## Table of effective electron mass, density and effective hole mass for crystals of space group I-4m2 that contain oxygen

This table contains calculated effective electron mass, density and effective hole mass for 6 crystals of space group I-4m2 that contain oxygen. Method: r2SCAN. Program: GPAW 26.7.0.

```
crystal	electron mass (mₑ)	density (g/cm³)	hole mass (mₑ)
Sc2AsPO8	0.889	4.036	2.99
ScNbSi2O8	2.107	4.279	2.43
NbAlSi2O8	1.638	4.323	1.85
ZrGeO4	0.603	5.106	4.59
ScTaO4	0.520	6.100	1.83
Lu2TaNbO8	1.052	7.418	1.53
```

- The table shows a tendency for the density to be lower in crystals whose effective hole mass is larger.
- The tendency does not hold in every case. Compare ZrGeO4 and ScNbSi2O8: the former has the larger effective hole mass (4.59 mₑ against 2.43 mₑ), but its density is higher (5.106 g/cm³ against 4.279 g/cm³).
- For NbAlSi2O8 and ScTaO4, the effective hole mass is 1.85 mₑ and 1.83 mₑ respectively, nearly the same, whereas the density is 4.323 g/cm³ and 6.100 g/cm³.
- The highest density in the table belongs to Lu2TaNbO8 (7.418 g/cm³), the lowest density to Sc2AsPO8 (4.036 g/cm³).

Not all of the crystals listed are necessarily obtainable, and calculations of this kind cannot decide this. Some exist only on paper.